### Crystals of two elements and their calculated mean nearest-neighbour distance and density

For 9 crystals of two elements, we calculated the mean nearest-neighbour distance and density with EAM, using LAMMPS 22 Jul 2025. The results are collected in the table below. The column for the mean atomic mass is derived from the formula rather than from the calculations.

```
crystal               mean nearest-neighbour distance (Å)  density (g/cm³)  mean atomic mass (u)
TiMo5 (P4/mmm)                                       2.74             9.22                 87.94
CoCu3 (Cmmm)                                         2.54             8.90                 62.39
TiMo (P2_1/m)                                        2.71             7.17                 71.91
ZrNi (CsCl type)                                     2.73             7.96                 74.96
TaW3 (P4/mmm)                                        2.76            18.69                183.12
Ni3Pt5 (Cmm2)                                        2.58            17.97                143.93
Al2Pt (antifluorite)                                 2.54             8.16                 83.01
Co9Cu (Amm2)                                         2.50             8.81                 59.39
Fe9Ni (P-6m2)                                        2.55             7.91                 56.13
```

The mean nearest-neighbour distance ranges from 2.50 Å for Co9Cu to 2.76 Å for TaW3. As a rule, though not without exceptions, the crystals with the higher mean atomic masses also show the larger mean nearest-neighbour distances. An example that departs from the trend is Ni3Pt5. Its mean atomic mass of 143.93 u lies above the 74.96 u of ZrNi, yet its mean nearest-neighbour distance is smaller: 2.58 Å against 2.73 Å.